# Distance to the site's neighbours, substitution energy, change in volume per atom and density of states near the Fermi level of nitrogen-doped crystals that contain carbon, calculated values

The following table gives the distance to the site's neighbours, substitution energy, change in volume per atom and density of states near the Fermi level for 6 nitrogen-doped crystals that contain carbon. These values come from r2SCAN+rVV10 calculations carried out in the unnamed code.

| crystal | crystal structure | defect | mean distance to neighbours (Å) | substitution energy (eV) | change in volume (%) | DOS within 0.4 eV of the Fermi level (states/eV per atom) |
|---|---|---|---|---|---|---|
| YC2 | I4/mmm | N-doped, cell of 24 atoms | 1.2974 | -1.11 | -0.837 | 0.2 |
| Ga2CO | R3m | N-doped, cell of 28 atoms | 1.9735 | 1.89 | -0.684 | 0.1 |
| Nb2Si3C5 | P3m1 | N-doped, cell of 40 atoms | 1.9746 | -2.03 | -0.441 | 0.3 |
| Ta4NbC4 | I4/m | N-doped, cell of 36 atoms | 2.2195 | -0.87 | -0.360 | 0.3 |
| TaMoC2 | P-6m2 | N-doped, cell of 48 atoms | 2.2246 | -2.11 | -0.245 | 0.5 |
| Si7C | C2/m | N-doped, cell of 32 atoms | 2.1329 | -0.84 | 0.761 | 0.1 |

A higher substitution energy is, in most cases, accompanied by a lower density of states near the Fermi level. N-doped Ta4NbC4 departs from this trend. Its substitution energy is higher than that of N-doped YC2 (-0.87 eV against -1.11 eV), yet its density of states near the Fermi level is higher (0.3 states/eV per atom against 0.2 states/eV per atom).